Overview of effective hole mass, mean nearest-neighbour distance and band gap in crystals of space group C2 that contain selenium

For 15 crystals of space group C2 that contain selenium, the effective hole mass, mean nearest-neighbour distance and band gap were calculated with PBEsol in VASP 6.6.1. The results are given below.

<table>
<tr><th>crystal</th><th>hole mass (mₑ)</th><th>mean nearest-neighbour distance (Å)</th><th>band gap (eV)</th></tr>
<tr><td>ZnIn2Te2Se2</td><td>0.151</td><td>2.569</td><td>0.6</td></tr>
<tr><td>GaIn3Hg2Se8</td><td>0.172</td><td>2.549</td><td>0.6</td></tr>
<tr><td>MgCdHg4Se6</td><td>0.603</td><td>2.548</td><td>0.7</td></tr>
<tr><td>Al3GaAg4Te4Se4</td><td>0.216</td><td>2.526</td><td>0.7</td></tr>
<tr><td>CaMgZn2Sn2Se8</td><td>0.585</td><td>2.509</td><td>1.3</td></tr>
<tr><td>Al2Ag2TeSe3</td><td>0.282</td><td>2.484</td><td>1.0</td></tr>
<tr><td>GeSn3Se8</td><td>0.356</td><td>2.475</td><td>1.1</td></tr>
<tr><td>Al3GaCd2Se8</td><td>0.347</td><td>2.441</td><td>1.7</td></tr>
<tr><td>AlAgSiTe2Se2</td><td>0.274</td><td>2.441</td><td>1.4</td></tr>
<tr><td>Zr2Zn2Cu3AgSe8</td><td>0.792</td><td>2.427</td><td>0.7</td></tr>
<tr><td>LiZnPTe2Se2</td><td>0.574</td><td>2.374</td><td>0.8</td></tr>
<tr><td>Li2Ga2Se3S</td><td>0.466</td><td>2.366</td><td>2.3</td></tr>
<tr><td>CdAg2SiSe2S2</td><td>0.992</td><td>2.319</td><td>0.6</td></tr>
<tr><td>SiSnSe2S2</td><td>0.627</td><td>2.233</td><td>1.6</td></tr>
<tr><td>NaCuH2Se2</td><td>1.143</td><td>1.861</td><td>1.9</td></tr>
</table>

The mean nearest-neighbour distance mostly decreases as the effective hole mass increases, with some exceptions. One exception is MgCdHg4Se6 compared with AlAgSiTe2Se2. Its effective hole mass of 0.603 mₑ exceeds the 0.274 mₑ of AlAgSiTe2Se2, while its mean nearest-neighbour distance of 2.548 Å is larger than the 2.441 Å of AlAgSiTe2Se2. Across the table, ZnIn2Te2Se2 is at the top end of the mean nearest-neighbour distance range with 2.569 Å, and NaCuH2Se2 is at the bottom end with 1.861 Å.

Compared with measurement, band gaps from PBEsol are usually too small.